Films with (010) faces that contain fluorine: computed ionisation energy, minimum direct gap and surface energy

Below are the ionisation energy, minimum direct gap and surface energy of 6 films with (010) faces that contain fluorine. These were computed, not measured. We used PBE as run in Quantum ESPRESSO 7.5.

\begin{tabular}{lrrrrr}
\hline
crystal & crystal structure & film & ionisation energy (eV) & minimum direct gap (eV) & surface energy (J/m²) \\
\hline
Na3Ag2F5(010) & Immm & 7.3 Å & 5.079 & 1.592 & 0.2 \\
PbF2(010) & Pnma & 7.8 Å & 6.727 & 4.400 & 0.2 \\
Cs4RbF5(010) & C2/m & 4.3 Å & 5.338 & 4.420 & 0.2 \\
BaCa2F6(010) & Immm & 11.7 Å & 7.082 & 5.228 & 0.8 \\
SrMgF4(010) & Cmc2\_1 & 14.7 Å & 7.948 & 6.323 & 0.4 \\
YF3(010) & Pnma & 10.4 Å & 9.148 & 7.175 & 0.4 \\
\hline
\end{tabular}

Minimum direct gap and ionisation energy tended to rise together. A larger minimum direct gap usually came with a higher ionisation energy. An exception appeared with Cs4RbF5(010). Its minimum direct gap of 4.420 eV exceeded the 4.400 eV of PbF2(010). Its ionisation energy of 5.338 eV was nonetheless lower than that of PbF2(010), which was 6.727 eV. The largest minimum direct gap belonged to YF3(010). It came to 7.175 eV. The smallest belonged to Na3Ag2F5(010), at 1.592 eV.